**Computed minimum optical phonon frequency and density of crystals that contain lithium**

The table that follows gives calculated values of minimum optical phonon frequency and density for 11 crystals that contain lithium. All calculations were run in SIESTA 5.4.2 with PBE.

```
crystal	structure	min. optical phonon at Γ (cm⁻¹)	density (g/cm³)
LiTaO3	R-3	116	6.788
Li2CdPd	Heusler	100	6.359
Li3Hg	Fm-3m	189	5.530
LiMgBi	half-Heusler	131	5.509
LiNiO2	P4/mmm	157	4.974
NaLiNb2O6	R3	114	4.394
Li8HfO6	R-3	183	3.972
Li3Pd	Cu3Au type	201	3.567
Li2MgSn	P4/mmm	138	3.334
Na6LiAuS4	C2/m	-41	2.761
Na5LiS6	Amm2	-62	1.952
```

The density gives little indication of the minimum optical phonon frequency here. Averaged over the 3 crystals that contain sodium, the density is 3.036 g/cm³, whereas the others average 5.004 g/cm³. The highest density in the table, 6.788 g/cm³, belongs to LiTaO3, whereas Na5LiS6 has the lowest, 1.952 g/cm³. Among the phonon frequencies tabulated here, those with a negative sign should be read as imaginary. An imaginary frequency signals that the structure cannot be stable in this form.